For 20 crystals that contain titanium, the table gives the maximum atomic spin moments as calculated with PBEsol in SIESTA. The formula gives the mean atomic mass, so no calculation enters it.

```
crystal    structure  mean atomic mass (u)  max. spin moment of an atom (μB)
Ca2TiCrO6     P4/mmm                  27.6                               1.7
Ti3VO6            R3                  29.1                               1.6
Ca3TiNiO6       R-3c                  29.3                               1.5
TiVO3            R3c                  29.4                               1.4
TiCoO3           R-3                  31.0                               2.5
TiRuGe2O8       Imm2                  35.2                               1.1
TiMnSi2         P2_1                  39.7                               0.6
HfTi2NbO8       Cmm2                  41.3                               0.3
TiCrCuS4        Imma                  41.7                               2.6
TiTaNbVO8         Cm                  41.7                               1.9
HfTiVMoO8         P2                  41.8                               1.4
TiRuCN        P4/mmm                  43.7                               0.0
La2TiCoO6      Fm-3m                  48.1                               0.9
ZrTiMo2N4       P3m1                  48.4                               0.0
Hf2TiVO8        Pmm2                  48.6                               0.9
TiTa2NbO8       Imm2                  52.6                               0.3
HfTiTa2O8     I4/mmm                  59.7                               0.9
TiCoGe         P-62m                  59.8                               0.0
MgTiPt2       P4/mmm                 115.6                               0.3
TiPt2           Cmmm                 146.0                               0.2
```

A nearly equal mean atomic mass (41.7 u for TiCrCuS4, 41.8 u for HfTiVMoO8) does not bring a similar maximum atomic spin moment here, since the values are 2.6 μB and 1.4 μB. Most crystals that have a higher mean atomic mass show a smaller maximum atomic spin moment. Compare TiCrCuS4 with TiVO3: TiCrCuS4 has the higher mean atomic mass, 41.7 u against 29.4 u, while its maximum atomic spin moment of 2.6 μB is larger than the 1.4 μB of TiVO3. The tendency also fails for HfTiTa2O8 and TiRuCN. HfTiTa2O8 reaches a higher mean atomic mass than TiRuCN, 59.7 u against 43.7 u, and still ends up with a larger maximum atomic spin moment: 0.9 μB compared with 0.0 μB. On average, the maximum atomic spin moment comes to 1.3 μB for the 13 crystals that contain oxygen and to 0.5 μB for the rest.